For 7 films with (10-10) faces, the maximum atomic spin moment and work function were calculated with PBE. The calculations were done in Quantum ESPRESSO 7.5. The table shows the results.

| crystal | crystal structure | film | max. spin moment of an atom (μB) | work function (eV) |
|---|---|---|---|---|
| MnFeTe2(10-10) | P-3m1 | 14.4 Å | 3.67 | 4.64 |
| FePd(10-10) | R-3m | 3.9 Å | 3.16 | 4.54 |
| Co(10-10) | P6_3/mmc | 8.6 Å | 1.84 | 4.81 |
| CoCu(10-10) | NiAs type | 4.3 Å | 1.76 | 4.79 |
| FeSi(10-10) | NiAs type | 7.2 Å | 1.25 | 4.51 |
| Ni2Pd(10-10) | CdI2 type | 11.4 Å | 0.88 | 4.87 |
| Hf2CrN3(10-10) | P-3m1 | 5.5 Å | 0.86 | 3.51 |

The maximum atomic spin moment ranges from 0.86 μB for Hf2CrN3(10-10) to 3.67 μB for MnFeTe2(10-10). In this table, the maximum atomic spin moment and the work function are not clearly related. The mean maximum atomic spin moment differs between two groups. It is 2.69 μB for the 3 crystals that contain iron. It is 1.33 μB for the others.